Point defects in crystals that contain silicon: distance to the site's neighbours and change in volume per atom

Below are the distance to the site's neighbours and change in volume per atom of 11 point defects in crystals that contain silicon. All values were calculated at the r2SCAN level with VASP 6.6.1.

```json
[
  {"crystal": "Ti4Si3Ge", "crystal structure": "Fmmm", "defect": "Sb-doped, cell of 32 atoms", "mean distance to neighbours (Å)": 2.876, "change in volume (%)": 2.7},
  {"crystal": "Pd3PtSi2Ge2", "crystal structure": "Pm", "defect": "12.5% Sn", "mean distance to neighbours (Å)": 2.736, "change in volume (%)": 1.5},
  {"crystal": "PtSi", "crystal structure": "Pnma", "defect": "25% Ga", "mean distance to neighbours (Å)": 2.645, "change in volume (%)": 1.0},
  {"crystal": "SiGe2Sn", "crystal structure": "I-42d", "defect": "As-doped, cell of 32 atoms", "mean distance to neighbours (Å)": 2.575, "change in volume (%)": 0.7},
  {"crystal": "SiGe", "crystal structure": "wurtzite", "defect": "5.56% As", "mean distance to neighbours (Å)": 2.437, "change in volume (%)": 0.0},
  {"crystal": "Ni3PtSiGe", "crystal structure": "P3m1", "defect": "16.7% Pd", "mean distance to neighbours (Å)": 2.561, "change in volume (%)": -0.2},
  {"crystal": "Si5SnC6", "crystal structure": "P3m1", "defect": "N-doped, cell of 48 atoms", "mean distance to neighbours (Å)": 1.949, "change in volume (%)": -0.4},
  {"crystal": "ZrNb3Si2C6", "crystal structure": "P3m1", "defect": "4.17% N", "mean distance to neighbours (Å)": 1.791, "change in volume (%)": -0.5},
  {"crystal": "Mo3Si5C8", "crystal structure": "P3m1", "defect": "4.17% N", "mean distance to neighbours (Å)": 1.939, "change in volume (%)": -0.6},
  {"crystal": "MoSi2", "crystal structure": "P6_222", "defect": "16.7% V", "mean distance to neighbours (Å)": 2.591, "change in volume (%)": -0.9},
  {"crystal": "Si3Ge", "crystal structure": "Pmma", "defect": "12.5% P", "mean distance to neighbours (Å)": 2.346, "change in volume (%)": -1.1}
]
```

Si3Ge with 12.5% P shows the smallest change in volume per atom (−1.1 %), and Sb-doped Ti4Si3Ge the largest (2.7 %). As a rule, though not without exceptions, a larger change in volume per atom goes together with a larger distance to the site's neighbours in this table. Compare SiGe with 5.56% As with MoSi2 with 16.7% V. The change in volume per atom is 0.0 % for SiGe with 5.56% As and −0.9 % for MoSi2 with 16.7% V, so it is larger for SiGe with 5.56% As, yet the distance to the site's neighbours of SiGe with 5.56% As, 2.437 Å, is smaller than the 2.591 Å of MoSi2 with 16.7% V.